# A look at minimum direct gap and mean nearest-neighbour distance in crystals that contain silicon

Using Quantum ESPRESSO and revPBE, we calculated the minimum direct gap and mean nearest-neighbour distance for 10 crystals that contain silicon, and the table shows the results. The mean atomic mass is not a calculated result. It follows directly from each crystal's formula.

\begin{tabular}{lrrrr}
\hline
crystal & structure & minimum direct gap (eV) & mean nearest-neighbour distance (Å) & mean atomic mass (u) \\
\hline
SiO2 & P2\_13 & 5.77 & 1.623 & 20 \\
SiO2 & P4\_12\_12 & 5.69 & 1.627 & 20 \\
SiO2 & P3\_221 & 6.16 & 1.628 & 20 \\
TiSiO4 & I-4 & 4.19 & 1.666 & 23 \\
SiO2 & I4\_1/amd & 6.40 & 1.772 & 20 \\
SiO2 & rutile & 5.00 & 1.776 & 20 \\
SiC & zinc blende & 4.57 & 1.898 & 20 \\
SiGe & P-6m2 & 0.19 & 2.425 & 50 \\
SiGe & zinc blende & 1.29 & 2.434 & 50 \\
SiGe3 & P-4m2 & 0.35 & 2.460 & 61 \\
\hline
\end{tabular}

A larger minimum direct gap mostly comes with a smaller mean nearest-neighbour distance. The trend does not hold for SiO2 (I4_1/amd) and SiO2 (P4_12_12). With 6.40 eV against 5.69 eV, SiO2 (I4_1/amd) is the one whose minimum direct gap is larger, but its mean nearest-neighbour distance is larger (1.772 Å against 1.627 Å). Likewise, SiO2 (rutile) has a larger minimum direct gap than TiSiO4 (5.00 eV and 4.19 eV respectively), yet its mean nearest-neighbour distance is larger: 1.776 Å, compared with 1.666 Å for TiSiO4. Of all the crystals here, SiGe3 has the largest mean nearest-neighbour distance (2.460 Å) and SiO2 (P2_13) the smallest (1.623 Å).